**The maximum atomic spin moment and maximum gap near the Fermi level of boron-doped crystals**

For 11 boron-doped crystals I calculated the maximum atomic spin moment and maximum gap near the Fermi level with HSE06, using VASP, and the following table sets out the results. Before these calculations, the structures had been relaxed with another method, namely r2SCAN.

```
crystal   crystal structure                     defect  max. spin moment of an atom (μB)  max. gap near the Fermi level (eV)
Mg2SiO4               P-3m1  B-doped, cell of 42 atoms                               0.3                                 5.0
Ge2SiN4              P2_1/m  B-doped, cell of 28 atoms                               0.4                                 3.6
HfSiC2                  R3m  B-doped, cell of 28 atoms                               0.2                                 1.5
Li2SiO3              Cmc2_1  B-doped, cell of 36 atoms                               0.4                                 4.8
GeO2                   Pbcn  B-doped, cell of 24 atoms                               0.6                                 1.9
GeSiC2                P-4m2  B-doped, cell of 32 atoms                               0.2                                 1.4
ZrSiO4               I4_1/a  B-doped, cell of 60 atoms                               0.2                                 4.8
AlAgSiO4                I-4  B-doped, cell of 35 atoms                               0.1                                 3.3
Y2CN2O2            P6_3/mmc  B-doped, cell of 42 atoms                               0.3                                 4.0
CuCSN                   R3m  B-doped, cell of 52 atoms                               0.2                                 2.8
In2Ge2O7              Fd-3m  B-doped, cell of 44 atoms                               0.5                                 1.3
```

Of the crystals in the table, B-doped Mg2SiO4 has the largest maximum gap near the Fermi level (5.0 eV) and B-doped In2Ge2O7 the smallest (1.3 eV). In this set, the maximum atomic spin moment and the maximum gap near the Fermi level appear to vary independently of each other. Splitting the table into the 4 crystals that contain germanium and the rest, I find mean values of maximum gap near the Fermi level of 2.0 eV and 3.7 eV.